**Calculated bulk modulus, volume per atom and Debye temperature of crystals that contain nitrogen**

The table covers 14 crystals that contain nitrogen. Its columns give the bulk modulus, volume per atom and Debye temperature, as calculated with PET-OMAD-S in UPET 0.3.1.

\begin{tabular}{lrrr}
\hline
crystal & bulk modulus (GPa) & volume per atom (Å³) & elastic Debye temperature (K) \\
\hline
AlGaIn4N6 (P3m1) & 144.71 & 13.96 & 424 \\
Zr3Hf3N4 (C2/m) & 188.02 & 13.88 & 428 \\
YAlGaInN4 (Cm) & 140.10 & 13.73 & 408 \\
Al4PN3 (P-43m) & 157.48 & 12.65 & 701 \\
Zr5CN4 (C2/m) & 233.23 & 11.98 & 632 \\
Zr2Hf2CN3 (Cm) & 241.72 & 11.80 & 551 \\
Nb8CN5 (C222) & 265.00 & 11.79 & 592 \\
Sc2GaInN4 (R-3m) & 196.97 & 11.06 & 563 \\
ZrHfTiN3 (P-6m2) & 242.60 & 10.81 & 589 \\
Sc4GaN5 (R-3m) & 193.36 & 10.78 & 739 \\
Ti2Nb3CN4 (Immm) & 279.08 & 10.16 & 687 \\
WMo2N3 (Cm) & 354.59 & 9.85 & 645 \\
Al3GaB2N6 (Cm) & 168.72 & 9.78 & 779 \\
Ga3BN4 (P-43m) & 219.85 & 9.77 & 717 \\
\hline
\end{tabular}

The table shows a tendency. The larger the volume per atom, the lower the Debye temperature, in most cases. Al4PN3 and ZrHfTiN3 are an exception. Al4PN3 has the larger volume per atom (12.65 Å³ against 10.81 Å³). Yet its Debye temperature is higher, at 701 K against 589 K. The 3 crystals that contain indium have a mean Debye temperature of 465 K. The others have a mean of 642 K.